Films that contain copper: minimum direct gap, ionisation energy and electron affinity

For 8 films that contain copper, we calculate the minimum direct gap, ionisation energy and electron affinity with PBEsol, running the calculations in SIESTA 5.4.2, and collect the results in the table below. Before these calculations, r2SCAN relaxes the crystal structures.

```json
[
  {"crystal": "LuZnCuAs2(11-20)", "crystal structure": "P3m1", "film": "4.0 Å", "minimum direct gap (eV)": 1.52, "ionisation energy (eV)": 4.5, "electron affinity (eV)": 3.2},
  {"crystal": "Cu2S(001)", "crystal structure": "P4_32_12", "film": "7.8 Å", "minimum direct gap (eV)": 1.41, "ionisation energy (eV)": 4.7, "electron affinity (eV)": 3.6},
  {"crystal": "Cu2SiTe3(100)", "crystal structure": "Imm2", "film": "4.2 Å", "minimum direct gap (eV)": 0.87, "ionisation energy (eV)": 4.7, "electron affinity (eV)": 3.8},
  {"crystal": "Cu2GeSe3(100)", "crystal structure": "Imm2", "film": "4.0 Å", "minimum direct gap (eV)": 0.81, "ionisation energy (eV)": 4.9, "electron affinity (eV)": 4.1},
  {"crystal": "CuSbS2(100)", "crystal structure": "Pnma", "film": "15.0 Å", "minimum direct gap (eV)": 0.59, "ionisation energy (eV)": 5.0, "electron affinity (eV)": 4.8},
  {"crystal": "CaCuP(11-20)", "crystal structure": "P6_3/mmc", "film": "6.0 Å", "minimum direct gap (eV)": 0.54, "ionisation energy (eV)": 3.9, "electron affinity (eV)": 3.4},
  {"crystal": "Cu2O(111)", "crystal structure": "Pn-3m", "film": "9.7 Å", "minimum direct gap (eV)": 0.53, "ionisation energy (eV)": 4.8, "electron affinity (eV)": 4.3},
  {"crystal": "Cu2GeS3(100)", "crystal structure": "Imm2", "film": "9.4 Å", "minimum direct gap (eV)": 0.41, "ionisation energy (eV)": 5.3, "electron affinity (eV)": 4.9}
]
```

Crystals with a higher ionisation energy mostly have a larger electron affinity as well. Compare LuZnCuAs2(11-20) with CaCuP(11-20). The ionisation energy is higher for LuZnCuAs2(11-20), 4.5 eV against 3.9 eV, and still the electron affinity of LuZnCuAs2(11-20) is smaller: 3.2 eV against 3.4 eV. On average, the ionisation energy comes to 5.0 eV for the 3 crystals that contain sulfur and to 4.6 eV for the rest. Between CaCuP(11-20), at 3.9 eV, and Cu2GeS3(100), at 5.3 eV, lie the ionisation energies of all the other crystals.